Calculations with WC in FLEUR gave the band gaps of the 18 crystals that contain thallium listed here. The crystal structures had been relaxed with r2SCAN before these calculations. Unlike the other columns, the mean atomic mass was obtained from the formula alone.

| crystal | structure | mean atomic mass (u) | band gap (eV) |
|---|---|---|---|
| YTlAu2 | Heusler | 171.8 | 0.00 |
| TlI | CsCl type | 165.6 | 1.63 |
| TlI | Cmcm | 165.6 | 1.98 |
| TlAuPd2 | P4_2/mmc | 153.5 | 0.00 |
| LaTlTe2 | R-3m | 149.6 | 1.07 |
| Lu3TlC | Pm-3m | 148.3 | 0.00 |
| InTlTe2 | I4/mcm | 143.6 | 0.53 |
| Tl2SnI6 | Fm-3m | 143.2 | 0.00 |
| KTlPb2I6 | Amm2 | 141.9 | 2.18 |
| TlGeI3 | R3m | 131.5 | 0.95 |
| Tl2SeS | Ima2 | 129.9 | 0.30 |
| TlBiS2 | R-3m | 119.4 | 0.38 |
| TlPd6BBi | P-6 | 118.1 | 0.00 |
| LaTlS2 | R-3m | 101.9 | 1.96 |
| Ba2TlPCl2 | P-6m2 | 96.8 | 0.62 |
| Y3TlC | Pm-3m | 96.6 | 0.00 |
| Tl2SnCl6 | Fm-3m | 82.2 | 2.38 |
| Sc3TlC | Pm-3m | 70.3 | 0.00 |

In these results, mean atomic mass and band gap did not appear to be related in any clear way. InTlTe2 and KTlPb2I6 had nearly the same mean atomic mass (143.6 u and 141.9 u), but their band gap differed clearly (0.53 eV against 2.18 eV).

WC usually underestimates band gaps compared with measured ones.